Formation energy and density for a set of crystals of two elements

Here we list formation energy and density for 18 crystals of two elements. The calculations used PET-OMat-S and were run in UPET. The mean atomic mass is given by the formula of each crystal. It is not a result of the calculations.

```
crystal     structure  formation energy (eV/atom)  mean atomic mass (u)  density (g/cm³)
Ta2W           I4/mmm                       −0.07                 181.9             17.3
Pt4Ru            Immm                        0.00                 176.3             19.3
La4Pb3          I-43d                       −0.64                 168.2              8.0
WMo              Cmmm                        0.00                 139.9             14.5
AlAu           P2_1/m                       −0.42                 112.0             10.6
RhSn        NiAs type                       −0.45                 110.8              9.4
Ba2Si    antifluorite                       −0.27                 100.9              3.9
CdSe        NiAs type                       −0.45                  95.7              6.6
NbMo3            R-3m                       −0.06                  95.2              9.7
WP2              C2/m                       −0.37                  81.9              9.1
MgAg2            C2/m                       −0.14                  80.0              7.2
SnP              I4mm                       −0.01                  74.8              5.4
Li3Ag5           P3m1                       −0.09                  70.0              6.7
MnGa2          P4/mmm                       −0.19                  64.8              6.7
V2Ga5          P4/mbm                       −0.23                  64.4              6.9
EuSi6            Cmcm                       −0.10                  45.8              4.1
NiN       zinc blende                        0.38                  36.4              6.0
NaSi5         P-42_1m                        0.16                  27.2              2.5
```

The highest density belongs to Pt4Ru (19.3 g/cm³). The lowest density belongs to NaSi5 (2.5 g/cm³). Sorting by mean atomic mass roughly sorts by density too. Crystals with a higher mean atomic mass mostly have a higher density. Compare Ba2Si and V2Ga5. Ba2Si has the higher mean atomic mass, 100.9 u against 64.4 u. But its density is lower, 3.9 g/cm³ against 6.9 g/cm³. The atoms of Ba2Si are heavier than those of V2Ga5. Yet Ba2Si is the less dense one. The reason is volume. Each atom in Ba2Si takes up 43.3 Å³, against 15.5 Å³ in V2Ga5. The 3 crystals that contain tungsten have a mean density of 13.6 g/cm³. The others have a mean of 7.5 g/cm³.